The table lists the mean nearest-neighbour distance and density of 9 crystals of three elements, calculated with vdW-DF3-opt1 in Quantum ESPRESSO. We obtain the mean atomic mass from the formula, not from the calculations.

```
crystal,structure,mean nearest-neighbour distance (Å),mean atomic mass (u),density (g/cm³)
Pb2TeSe,Pmn2_1,3.07,155.2,8.18
Cu3SbTe4,I-42m,2.59,102.8,6.17
AlAgTe2,P3m1,2.75,97.5,6.09
Cu3SbSe4,I-42m,2.41,78.5,5.83
AlAgSe2,P-4m2,2.47,73.2,5.00
Ta2PdO6,Cmmm,1.97,62.7,8.75
Ag3AsO4,P-43n,1.97,57.8,6.69
SrCu2O3,Cmmm,2.01,43.8,5.59
KNbO3,Amm2,2.08,36.0,4.65
```

Crystals with a higher mean atomic mass mostly have a larger mean nearest-neighbour distance as well. Compare Ta2PdO6 with KNbO3: Ta2PdO6 has the higher mean atomic mass (62.7 u versus 36.0 u) but the smaller mean nearest-neighbour distance (1.97 Å versus 2.08 Å).